# Films that contain nitrogen: ionisation energy, electron affinity and band gap

The table lists the ionisation energy, electron affinity and band gap of 14 films that contain nitrogen. All values were calculated with WC in SIESTA. Before these calculations, the geometries were relaxed with PBE.

| crystal | crystal structure | film | ionisation energy (eV) | electron affinity (eV) | band gap (eV) |
|---|---|---|---|---|---|
| BN(11-20) | wurtzite | 11.5 Å | 6.761 | 2.796 | 3.965 |
| YAlGaN3(100) | P2_1 | 15.3 Å | 3.643 | 1.371 | 2.273 |
| Ga3AlN4(010) | Cm | 6.4 Å | 5.880 | 3.870 | 2.010 |
| AlGa2N3(11-20) | P3m1 | 9.5 Å | 5.660 | 3.874 | 1.786 |
| Si3N4(0001) | P6_3/m | 7.3 Å | 5.708 | 3.963 | 1.745 |
| GaIn2As2N(100) | Imm2 | 3.9 Å | 5.282 | 3.802 | 1.480 |
| Ge2N2O(010) | Cmc2_1 | 5.8 Å | 6.376 | 4.981 | 1.395 |
| YScInN3(010) | – | 7 Å, Y at the surface | 3.817 | 2.677 | 1.140 |
| La2YSc3In3N9(010) | – | 7 Å, La at the surface | 3.239 | 2.138 | 1.101 |
| YSc3Al2In3N9(010) | – | 7 Å, Al at the surface | 4.650 | 3.898 | 0.753 |
| Mg2SiSnN4(100) | I-4 | 4.7 Å | 4.302 | 3.576 | 0.725 |
| YSc3Ga2In3N9(010) | – | 7 Å, Ga at the surface | 4.612 | 4.267 | 0.345 |
| Ge3N4(0001) | P6_3/m | 4.7 Å | 6.057 | 5.760 | 0.297 |
| YN(001) | rock salt | 9.8 Å | 2.916 | 2.731 | 0.185 |

The electron affinity spans from 1.371 eV for YAlGaN3(100) to 5.760 eV for Ge3N4(0001). In most cases, where the electron affinity is larger, the ionisation energy is higher. Not all pairs follow the trend. YSc3Ga2In3N9(010) has a larger electron affinity than BN(11-20) (4.267 eV vs. 2.796 eV). Its ionisation energy is lower, though: 4.612 eV vs. 6.761 eV. The 6 crystals that contain yttrium have a mean electron affinity of 2.847 eV. The rest average 4.078 eV.